The table below lists the volume per atom and transverse speed of sound of 15 crystals that contain vanadium, all calculated with r2SCAN in the unnamed plane-wave code.

| crystal | structure | volume per atom (Å³) | transverse speed of sound (km/s) |
|---|---|---|---|
| ZrTiVN3 | P3m1 | 10.047 | 5.1 |
| K2TaVO6 | Fm-3m | 11.752 | 4.7 |
| ZrVN | P4/nmm | 12.750 | 4.6 |
| V4N3O | Pm-3m | 8.703 | 4.5 |
| Ta2VN3 | P-62m | 10.802 | 4.0 |
| V6CoRh | Pm-3 | 12.859 | 3.9 |
| HfVMoC2 | R3m | 12.040 | 3.9 |
| VWC | Pmn2_1 | 11.594 | 3.7 |
| TiVO4 | Pmn2_1 | 10.965 | 3.4 |
| NbVO4 | Pmn2_1 | 12.153 | 3.3 |
| V2O5 | Pmmn | 12.744 | 3.2 |
| VFeSb | half-Heusler | 15.860 | 2.9 |
| V6SnSb | Pm-3 | 14.886 | 2.9 |
| VPdPt | Pmmm | 14.242 | 2.7 |
| V2Cd2O7 | C2/m | 14.061 | 2.5 |

On the whole, crystals with a larger volume per atom have a lower transverse speed of sound, though there are exceptions. One exception is ZrVN compared with TiVO4. Although the volume per atom of ZrVN is larger, at 12.750 Å³ against 10.965 Å³, its transverse speed of sound of 4.6 km/s is higher than the 3.4 km/s of TiVO4.